# Table of change in volume per atom and distance to the site's neighbours for point defects in crystals that contain fluorine

Consider 10 point defects in crystals that contain fluorine. For each of them, change in volume per atom and distance to the site's neighbours were calculated with SevenNet-l3i5+D3(BJ), using SevenNet 0.13.0, and the results are collected in the table.

```
crystal,crystal structure,defect,change in volume (%),mean distance to neighbours (Å)
NaBiF4,R-3m,"Se-doped, cell of 24 atoms",6.87,2.77
LiHF2,R-3m,"S-doped, cell of 32 atoms",6.76,1.35
Al2GaF9,Cmmm,"S-doped, cell of 24 atoms",4.58,2.23
CaHF,half-Heusler,"La-doped, cell of 24 atoms",2.93,2.38
BaZnAsF,P4/nmm,12.5% O,0.75,2.53
CaF2,Pnma,"Ag-doped, cell of 24 atoms",0.27,2.35
BaBrF,P4/nmm,"Cl-doped, cell of 24 atoms",-0.93,3.40
BaIF,P4/nmm,"Br-doped, cell of 24 atoms",-1.23,3.94
RbMnF3,cubic perovskite,"Cr-doped, cell of 40 atoms",-1.35,2.00
BaSr3F8,C2/m,11.1% Sc,-3.65,2.31
```

The change in volume per atom ranges from -3.65 % for BaSr3F8 with 11.1% Sc up to 6.87 % for Se-doped NaBiF4. If the crystals are sorted by distance to the site's neighbours, the change in volume per atom column does not follow in any clear way. If only the 4 crystals that contain barium are taken, the mean change in volume per atom is -1.26 %. Without them it is 3.34 %.